**Computed work function, density of states near the Fermi level and maximum atomic spin moment of films with (100) faces that contain germanium**

Using VASP with PBEsol, I obtained work function, density of states near the Fermi level and maximum atomic spin moment for 9 films with (100) faces that contain germanium. These are listed in the table.

```
crystal,crystal structure,film,work function (eV),DOS within 0.2 eV of the Fermi level (states/eV per atom),max. spin moment of an atom (μB)
GdFe2Ge2(100),I4/mmm,6.0 Å,3.99,0.93,6.722
MgMnGe(100),P4/nmm,3.8 Å,4.11,0.75,2.921
TaMnGe4(100),C2/m,4.1 Å,4.59,0.80,2.702
MnAlGe(100),–,"8 Å, Mn at the surface",4.64,0.65,2.630
ThMn2Ge2(100),I4/mmm,4.0 Å,4.24,1.03,2.293
MnAl2FeGe2(100),–,"8 Å, Fe at the surface",4.60,0.62,2.234
CoPdGe(100),P4/nmm,5.4 Å,4.74,1.04,1.003
CoRuSiGe(100),–,"14 Å, Ge at the surface",4.41,0.56,0.608
LaCoAgGe2(100),I-4m2,6.3 Å,3.81,0.79,0.123
```

Comparing the work function with the maximum atomic spin moment, I find no consistent pattern. I find the largest work function for CoPdGe(100) (4.74 eV) and the smallest for LaCoAgGe2(100) (3.81 eV).